The following table gives the density and band gap of 9 crystals of space group R-3c that contain oxygen, as calculated in the unnamed code with PBE.

```
crystal  density (g/cm³)  band gap (eV)
Ga2O3               6.19            2.4
V2O3                5.12            1.6
Hg3O2               9.66            1.4
In2O3               6.97            1.0
Mg3O2               2.78            0.4
Mg2O3               2.86            0.0
Tl3O2               8.40            0.0
Sn3O2               6.62            0.0
Si3O                3.23            0.0
```

There is no clear connection between the band gap and the density of these crystals.

The band gaps from PBE are usually below the measured values.